Using PET-OMat-S as implemented in UPET, we computed the lattice parameter a and density of 9 crystals of space group P4mm that contain cadmium. The table below summarizes these values. Unlike the other columns, the mean atomic mass comes from the formula rather than from the calculations.

\begin{tabular}{lrrr}
\hline
crystal & mean atomic mass (u) & a (Å) & density (g/cm³) \\
\hline
Cd3Pb3Se4S2 & 111.57 & 4.23 & 7.072 \\
Zn2CdSbP & 79.18 & 4.07 & 5.552 \\
CdCoIrSi & 97.91 & 2.87 & 11.576 \\
ZnAlCd & 68.26 & 2.98 & 5.893 \\
MgCdGe2O4 & 43.25 & 3.72 & 4.591 \\
Cd3CoAgRu3 & 100.91 & 3.98 & 10.153 \\
MnCdCoSi & 63.59 & 2.78 & 7.824 \\
Cd3CoAgAu3 & 136.87 & 4.25 & 12.547 \\
Cd3CoNi3Ag & 85.01 & 4.09 & 9.202 \\
\hline
\end{tabular}

The largest lattice parameter a in the table belongs to Cd3CoAgAu3 (4.25 Å), and the smallest belongs to MnCdCoSi (2.78 Å). The lattice parameter a and the mean atomic mass largely move together, so a larger lattice parameter a mostly comes with a higher mean atomic mass. Compare Zn2CdSbP with CdCoIrSi. The lattice parameter a is larger for Zn2CdSbP (4.07 Å against 2.87 Å), but the mean atomic mass of Zn2CdSbP is lower (79.18 u against 97.91 u).